This section reports the mean nearest-neighbour distance and density of 9 crystals of three elements. The values were calculated with VASP, using r2SCAN. No calculation is involved in the mean atomic mass, which is determined by the formula.

```
crystal,mean atomic mass (u),mean nearest-neighbour distance (Å),density (g/cm³)
SrBiSb (P4/nmm),139,2.99,6.4
BaCdSb2 (I4/mmm),123,3.18,6.3
Lu2CuO4 (I4/mmm),68,2.08,9.6
LiAlAg2 (Pm-3m),62,2.71,6.7
GaIn5N6 (P-6m2),61,2.14,7.0
BaGeO3 (P2_12_12_1),52,1.93,5.0
VSnO4 (Pnc2),39,1.90,6.0
Ti4Si7Ge (C2),38,2.53,4.5
Al4GaP5 (R3m),33,2.37,2.7
```

A broad positive relation between mean atomic mass and density is observed: a higher mean atomic mass mostly goes with a higher density. This does not hold for BaCdSb2 compared with GaIn5N6. With a higher mean atomic mass, 123 u versus 61 u, BaCdSb2 nonetheless has a lower density, 6.3 g/cm³ versus 7.0 g/cm³. Because the atoms of BaCdSb2 occupy more room (32.50 Å³ per atom against 14.31 Å³ for GaIn5N6), BaCdSb2 is the less dense crystal, its heavier atoms notwithstanding. The lowest density was calculated for Al4GaP5, 2.7 g/cm³, whereas Lu2CuO4 reaches the highest density in the set, 9.6 g/cm³.